# Volume per atom, density of states near the Fermi level and density of crystals that contain carbon

We calculate the volume per atom, density of states near the Fermi level and density of 13 crystals that contain carbon. We use LDA and run the calculations in the unnamed plane-wave code. The table below shows the results. The mean atomic mass is not a calculated result. It follows from the formula alone.

| crystal | structure | volume per atom (Å³) | DOS within 0.2 eV of the Fermi level (states/eV per atom) | density (g/cm³) | mean atomic mass (u) |
|---|---|---|---|---|---|
| NbWCN | Cm | 10.328 | 0.1 | 12.170 | 75.7 |
| TiWC2 | R-3m | 9.823 | 0.3 | 10.808 | 63.9 |
| TiTaC2 | P4/mmm | 10.255 | 0.3 | 10.235 | 63.2 |
| Nb2CN | R-3m | 10.661 | 0.3 | 8.249 | 53.0 |
| TaSiC2 | P6_3mc | 11.938 | 0.3 | 8.104 | 58.3 |
| MoC | P6_3mc | 11.493 | 0.4 | 7.799 | 54.0 |
| Si2Pb3C | I-4m2 | 24.981 | 0.2 | 7.642 | 115.0 |
| Hf2Si3Sn2C3 | R3m | 15.712 | 0.3 | 7.553 | 71.5 |
| Hf2CS2 | I4/mmm | 19.395 | 0.1 | 7.416 | 86.6 |
| ZrC | rock salt | 12.500 | 0.2 | 6.857 | 51.6 |
| GeSn3C2 | I-4m2 | 19.021 | 0.3 | 6.588 | 75.5 |
| Ti2AlC | P6_3/mmc | 13.289 | 0.3 | 4.209 | 33.7 |
| Si4Ge3C | Cm | 17.572 | 0.1 | 4.043 | 42.8 |

Si2Pb3C has the largest volume per atom in the table, at 24.981 Å³. TiWC2 has the smallest, at 9.823 Å³. As a rule, a higher density comes with a smaller volume per atom. The rule is a tendency, not a law. An exception is Si2Pb3C against Ti2AlC: Si2Pb3C has the higher density of the two (7.642 g/cm³ against 4.209 g/cm³), yet its volume per atom of 24.981 Å³ is larger than that of Ti2AlC (13.289 Å³). The crystal Si2Pb3C has the larger volume per atom, yet it is the denser one. Its atoms are heavier on average: 115.0 u against 33.7 u for Ti2AlC. Density is mean atomic mass over volume per atom, so the heavier atoms decide the matter. The 4 crystals that contain silicon have a mean volume per atom of 17.551 Å³. The others have a mean of 12.974 Å³. Si2Pb3C and Hf2Si3Sn2C3 have nearly the same density, 7.642 g/cm³ and 7.553 g/cm³. Their volume per atom differs clearly: 24.981 Å³ against 15.712 Å³.

Measured volumes are usually slightly larger than those from LDA. So the densities from LDA are slightly too high.